Bulk modulus, minimum optical phonon frequency, shear modulus and Debye temperature of crystals that contain carbon

The table below lists the bulk modulus, minimum optical phonon frequency, shear modulus and Debye temperature of 10 crystals that contain carbon, as calculated with PET-OMat-S in UPET.

| crystal | structure | bulk modulus (GPa) | min. optical phonon at Γ (cm⁻¹) | shear modulus (GPa) | elastic Debye temperature (K) |
|---|---|---|---|---|---|
| Ta2NbCN2 | P3m1 | 311.95 | 109.36 | 192.00 | 584.97 |
| ZrTa5C6 | P-3m1 | 292.10 | 71.78 | 183.27 | 552.27 |
| Nb5CN4 | I4/m | 283.92 | 107.60 | 117.44 | 574.33 |
| Hf5CN4 | I4/m | 251.04 | 118.94 | 150.13 | 484.23 |
| Zr6CN5 | P2/m | 232.76 | 129.81 | 138.04 | 632.35 |
| V3AlC2 | P6_3/mmc | 186.54 | 84.76 | 144.65 | 785.16 |
| Ti3MoCN | Imm2 | 172.43 | 144.00 | 69.35 | 495.97 |
| Fe3Co3Pb2C2 | P-4m2 | 124.16 | 76.54 | 64.10 | 351.91 |
| Si11GeC2 | R3m | 93.72 | 57.48 | 57.83 | 584.00 |
| CsAlC2O6 | R-3 | 58.60 | 64.38 | 29.91 | 410.93 |

A tendency can be seen in the table: a higher bulk modulus mostly comes with a higher shear modulus. An exception is Nb5CN4. Its bulk modulus of 283.92 GPa exceeds the 186.54 GPa of V3AlC2, but its shear modulus, 117.44 GPa, is lower than that of V3AlC2, 144.65 GPa. For the 5 crystals that contain nitrogen, the bulk modulus averages 250.42 GPa, against 151.02 GPa for the other crystals.